**Crystals of three elements: transverse speed of sound, bulk modulus and Poisson's ratio**

For 13 crystals of three elements, the transverse speed of sound, bulk modulus and Poisson's ratio were calculated with PET-OMat-S+D3(BJ) in UPET, and the results are collected in the table.

```
crystal      structure  transverse speed of sound (km/s)  bulk modulus (GPa)  Poisson's ratio
LiAgCl2            R3m                               1.1               27.73           0.4290
Hg3Te2Se          P3m1                               1.3               40.68           0.3616
K4SnI6            Pbam                               1.3               13.23           0.2854
ZnHg2Se3         I-4m2                               1.5               51.94           0.3552
Na4Se5S             Cm                               1.8               27.51           0.3170
Mg3Te2Se          P3m1                               1.8               40.25           0.3680
Zn3HgSe4            Cm                               1.9               57.56           0.3311
Zn4Te3S             Cm                               2.1               52.86           0.3095
TaRuSb    half-Heusler                               2.3              211.43           0.3725
MgVO3             Cmcm                               3.3              113.15           0.3733
Al3As2P           P3m1                               3.5               77.64           0.2744
Al5AsP4            I-4                               4.1               84.92           0.2736
Sc2AlN3             R3                               4.2              151.34           0.3200
```

The bulk modulus ranges from 13.23 GPa for K4SnI6 to 211.43 GPa for TaRuSb. The transverse speed of sound generally follows the bulk modulus. A higher bulk modulus usually comes with a higher transverse speed of sound, though not in every case. One counterexample is Hg3Te2Se, whose bulk modulus of 40.68 GPa is higher than that of Na4Se5S (27.51 GPa), although its transverse speed of sound, 1.3 km/s, is lower than the 1.8 km/s of Na4Se5S.